# Table of Young's modulus, bulk modulus and band gap for crystals that contain arsenic

Below are the Young's modulus, bulk modulus and band gap of 14 crystals that contain arsenic. Each value was computed with PBE in GPAW.

```
crystal     structure  Young's modulus (GPa)  bulk modulus (GPa)  band gap (eV)
RuOsAs4          P2/m                  273.2               158.2            0.5
B2SbAs          P-4m2                  232.4               112.2            0.8
AlBSbAs          Pmm2                  118.7                73.7            0.0
In2BAsP2         Imm2                  108.5                72.9            0.3
Zn2SiGeAs4        I-4                   98.8                63.9            0.4
Al2InAs3         P3m1                   86.5                60.8            0.6
AlGa2SbAs2      I-4m2                   88.1                57.8            0.2
Li3LaAsP         P3m1                   98.6                54.5            0.6
Mg3As2          P-3m1                   59.9                53.3            0.9
InAs             Pa-3                   65.1                48.2            0.0
CdPb2As2       Cmc2_1                   34.4                36.0            0.4
Na4VSbAs4        I222                   24.9                25.9            0.9
GaCuAsCl           Cc                   31.1                23.7            0.3
CaMgAsI          Pmm2                   13.1                23.6            1.1
```

No crystal in the table exceeds the Young's modulus of RuOsAs4, which is 273.2 GPa, and none falls below that of CaMgAsI, which is 13.1 GPa. As a rule, a higher Young's modulus goes with a higher bulk modulus, though not in every case. Compare Li3LaAsP (Young's modulus 98.6 GPa, bulk modulus 54.5 GPa) with Al2InAs3 (Young's modulus 86.5 GPa, bulk modulus 60.8 GPa). The Young's modulus is higher for Li3LaAsP, but the bulk modulus is lower, contrary to the tendency. Among the 3 crystals that contain boron, the Young's modulus averages 153.2 GPa, and among the others it averages 79.4 GPa.

Measured band gaps are usually larger than those calculated with PBE. Whether every crystal listed here can actually be made is not settled by such calculations, and some are known only on paper.